**Calculated Debye temperature, longitudinal speed of sound and volume per atom of crystals of three elements**

For 21 crystals of three elements, the Debye temperature, longitudinal speed of sound and volume per atom were calculated with PET-OMAD-S using UPET, and the results are given below.

| crystal | elastic Debye temperature (K) | longitudinal speed of sound (km/s) | volume per atom (Å³) |
|---|---|---|---|
| Sc2HfN3 (Immm) | 702 | 7.61 | 11.2 |
| V2SiC (P4/mmm) | 654 | 8.06 | 11.4 |
| SnSiO4 (I4_1/a) | 537 | 7.00 | 9.8 |
| SrSnO3 (cubic perovskite) | 531 | 6.60 | 13.4 |
| NaRhO2 (R-3m) | 499 | 5.93 | 10.7 |
| TiZnO3 (R-3) | 496 | 6.99 | 10.2 |
| Ca4As2O (I4/mmm) | 410 | 5.75 | 22.1 |
| Al3BAs4 (R3m) | 387 | 5.75 | 20.6 |
| HfMoSi (Ima2) | 383 | 5.25 | 16.1 |
| Li2MgSb (P4/mmm) | 356 | 4.60 | 19.3 |
| MgCuSn (half-Heusler) | 307 | 4.44 | 19.4 |
| NbCoSb (half-Heusler) | 300 | 4.96 | 17.1 |
| TaNbAs2 (R-3m) | 251 | 4.61 | 17.8 |
| La3InN (Pm-3m) | 237 | 3.97 | 26.5 |
| CsK3H4 (Pm-3m) | 220 | 2.98 | 24.8 |
| TaNbBi2 (Cm) | 216 | 3.69 | 22.4 |
| CsLaS2 (R-3m) | 209 | 3.74 | 31.4 |
| In3Sb2As (I-4m2) | 204 | 3.62 | 32.4 |
| Pb4Te3Se (Pm-3m) | 165 | 2.96 | 32.3 |
| La2CdPb (Amm2) | 162 | 2.99 | 31.7 |
| HgZnTe2 (P6_3mc) | 156 | 3.03 | 31.2 |

The volume per atom ranges from 9.8 Å³ for SnSiO4 to 32.4 Å³ for In3Sb2As. A tendency is seen for the longitudinal speed of sound to be lower where the volume per atom is larger. One deviation is found for Ca4As2O and TaNbAs2. The volume per atom is 22.1 Å³ for Ca4As2O and 17.8 Å³ for TaNbAs2, while the longitudinal speed of sound is 5.75 km/s and 4.61 km/s, so the longitudinal speed of sound of Ca4As2O is higher despite its larger volume per atom. A mean volume per atom of 29.9 Å³ is obtained for the 3 crystals that contain lanthanum, compared with 19.0 Å³ for the others.